This entry collects the electron affinity, ionisation energy and band gap of 6 films with (110) faces. All values come from LDA calculations run in VASP. Atomic positions and cells were taken from a prior relaxation with PBE.

| crystal | crystal structure | film | electron affinity (eV) | ionisation energy (eV) | band gap (eV) |
|---|---|---|---|---|---|
| SiO2(110) | C222_1 | 13.2 Å | 5.385 | 6.8 | 1.5 |
| BN(110) | zinc blende | 12.8 Å | 4.600 | 7.0 | 2.4 |
| InAs(110) | zinc blende | 10.9 Å | 4.588 | 5.1 | 0.5 |
| InP(110) | zinc blende | 10.5 Å | 4.462 | 5.4 | 0.9 |
| Si3GeC2(110) | C222_1 | 13.7 Å | 4.317 | 4.9 | 0.6 |
| HfO2(110) | I4_1/amd | 5.7 Å | 3.405 | 7.1 | 3.7 |

As a rule, though with exceptions, a crystal whose band gap is larger also has a higher ionisation energy. Not every pair follows it, however. For Si3GeC2(110) the band gap is 0.6 eV and for InAs(110) it is 0.5 eV, so Si3GeC2(110) has the larger band gap, but its ionisation energy of 4.9 eV is lower than the 5.1 eV found for InAs(110).